Mean nearest-neighbour distance, formation energy and minimum direct gap of crystals of space group P4/mmm

Let us work through a set of 8 crystals of space group P4/mmm. Their mean nearest-neighbour distance, formation energy and minimum direct gap were calculated with SIESTA at the vdW-DF-C09 level and are listed below. One column is different: the mean atomic mass is simply taken from the formula of each crystal.

```
crystal,mean nearest-neighbour distance (Å),mean atomic mass (u),formation energy (eV/atom),minimum direct gap (eV)
Sr2ZrHfO6,2.225,54,-3.7328,3.66
Ba2SO,3.006,81,-2.4706,1.59
NaScTi2O6,2.050,26,-3.1059,1.94
TiSiPb2O6,2.027,59,-2.3744,1.06
BaZrAl2O6,2.006,38,-3.2391,2.06
NaLaTi2O6,2.082,35,-3.3669,2.19
SrZrSnPbO6,2.224,60,-2.5812,1.93
Ba2ZrPbO6,2.281,67,-2.8063,1.40
```

If we sort by mean nearest-neighbour distance, Ba2SO comes out on top with 3.006 Å and BaZrAl2O6 ends up last with 2.006 Å. There is a clear tendency here: where the mean nearest-neighbour distance is larger, the mean atomic mass is usually higher too. An exception appears with NaScTi2O6 and BaZrAl2O6. Although NaScTi2O6 has the larger mean nearest-neighbour distance (2.050 Å against 2.006 Å), its mean atomic mass of 26 u is lower than the 38 u of BaZrAl2O6. Look at NaScTi2O6 next to TiSiPb2O6: a mean nearest-neighbour distance of 2.050 Å against 2.027 Å is hardly a difference, but a mean atomic mass of 26 u against 59 u clearly is.